The table lists 14 crystals of three elements. For each one it gives the shear modulus and entropy at 298 K. All values were calculated with PBEsol in VASP 6.6.1.

```
crystal,structure,shear modulus (GPa),entropy at 298 K (J/(K·mol of atoms))
MgScB4,Pmmm,165.73,11.1
ScB2C2,P4/mbm,118.02,11.5
ZrTi3O8,C222,49.00,18.2
Sc2GaN3,I4/mmm,144.59,18.7
NaNO3,R-3c,13.84,22.5
ScAl3Ir4,Im-3m,114.48,27.7
SrCaS2,P4/mmm,37.47,31.5
Y4Se3S,Pm-3m,37.33,35.9
Y3AgIr2,P-3m1,45.10,42.5
SrCaTe2,P4/mmm,23.20,43.5
Sn3TeSe2,P-3m1,30.62,48.4
HfInAu2,Heusler,30.41,49.1
Ba2SbCl,R-3m,13.02,49.2
CdHg2Te3,I-4m2,13.87,51.3
```

There is a clear trend. A higher shear modulus tends to come with a lower entropy at 298 K. A few crystals may break it. The tendency does not hold for Y3AgIr2 and NaNO3. With 45.10 GPa against 13.84 GPa, Y3AgIr2 has the higher shear modulus, but with 42.5 J/(K·mol of atoms) against 22.5 J/(K·mol of atoms), its entropy at 298 K is higher. NaNO3 and CdHg2Te3 nearly match in shear modulus (13.84 GPa and 13.87 GPa). Their entropy at 298 K values, 22.5 J/(K·mol of atoms) and 51.3 J/(K·mol of atoms), are far apart. On average, the shear modulus is 135.70 GPa for the 4 crystals that contain scandium, and 29.39 GPa for the others. The shear modulus ranges from 13.02 GPa for Ba2SbCl up to 165.73 GPa for MgScB4.